Shear modulus, density and band gap for a set of crystals that contain phosphorus

Calculations with LDA in CP2K 2026.2 were carried out for 13 crystals that contain phosphorus, and the resulting shear modulus, density and band gap are collected in the table.

| crystal | structure | shear modulus (GPa) | density (g/cm³) | band gap (eV) |
|---|---|---|---|---|
| Zn2GaPN4 | I-4 | 109.25 | 5.76 | 2.67 |
| GaIn2Sb2P | I-4m2 | 29.05 | 5.54 | 0.00 |
| Al3Sb2P | Imm2 | 36.91 | 3.89 | 0.82 |
| Ga4AsP3 | P-43m | 53.71 | 4.57 | 1.15 |
| GaSb3As3P | Pmm2 | 23.25 | 6.18 | 0.00 |
| Al2Ga2SbP3 | Pm | 46.48 | 3.91 | 0.49 |
| In4Sb3P | P-43m | 24.11 | 5.66 | 0.00 |
| InP | WC type | 27.42 | 5.85 | 0.00 |
| Al2In2As3P | Amm2 | 35.86 | 4.64 | 0.86 |
| SbP3 | Pm | 30.65 | 4.50 | 0.00 |
| GaIn2Bi2P | I-4m2 | 22.73 | 6.82 | 0.00 |
| SnP2 | P2_1/m | 23.88 | 4.69 | 0.00 |
| Al3BAs2P2 | Pmm2 | 53.90 | 3.36 | 0.58 |

- In terms of shear modulus, Zn2GaPN4 comes out on top with 109.25 GPa, and GaIn2Bi2P at the bottom with 22.73 GPa.
- On the whole, shear modulus increases along with band gap: where the band gap is larger, the shear modulus is usually higher too.
- An exception is found for Al2In2As3P and Al2Ga2SbP3: Al2In2As3P has the larger band gap of the two (0.86 eV against 0.49 eV), yet its shear modulus is lower (35.86 GPa against 46.48 GPa).